Calculations with SevenNet at the SevenNet-l3i5 level yielded the elastic constant C11, maximum zone-centre phonon frequency without LO shift, volume per atom and Young's modulus reported below for 13 crystals of space group P3m1 that contain gold.

| crystal | C11 (GPa) | max. phonon at Γ, no LO shift (cm⁻¹) | volume per atom (Å³) | Young's modulus (GPa) |
|---|---|---|---|---|
| Ga2Cu9Au | 171 | 268.0 | 13.2 | 81 |
| In2Cu9Au | 131 | 270.8 | 14.4 | 66 |
| Cu9AuSn2 | 114 | 267.0 | 14.9 | 44 |
| InCoAu2 | 132 | 202.7 | 17.2 | 34 |
| InCuAu2 | 91 | 190.7 | 18.1 | 30 |
| InAu2Pd | 95 | 185.6 | 18.7 | 49 |
| NiCu2AuSn4 | 103 | 202.3 | 19.7 | 55 |
| NiAuSn2 | 117 | 232.4 | 20.3 | 60 |
| GaAuPdSn | 87 | 164.3 | 20.4 | 24 |
| AuPdSnSb | 104 | 149.7 | 22.4 | 44 |
| CuAuSnBi | 92 | 150.8 | 22.8 | 45 |
| InCoAu2Bi | 76 | 196.8 | 22.9 | 24 |
| InAuTeSe | 60 | 180.4 | 31.8 | 19 |

The maximum zone-centre phonon frequency without LO shift is highest for In2Cu9Au (270.8 cm⁻¹) and lowest for AuPdSnSb (149.7 cm⁻¹). The volume per atom tends to decrease as the maximum zone-centre phonon frequency without LO shift increases, so that crystals whose maximum zone-centre phonon frequency without LO shift is higher mostly show a smaller volume per atom. For NiAuSn2 and InCuAu2 the tendency does not hold. With 232.4 cm⁻¹, the maximum zone-centre phonon frequency without LO shift of NiAuSn2 is higher than the 190.7 cm⁻¹ of InCuAu2, yet its volume per atom, 20.3 Å³, is larger than 18.1 Å³.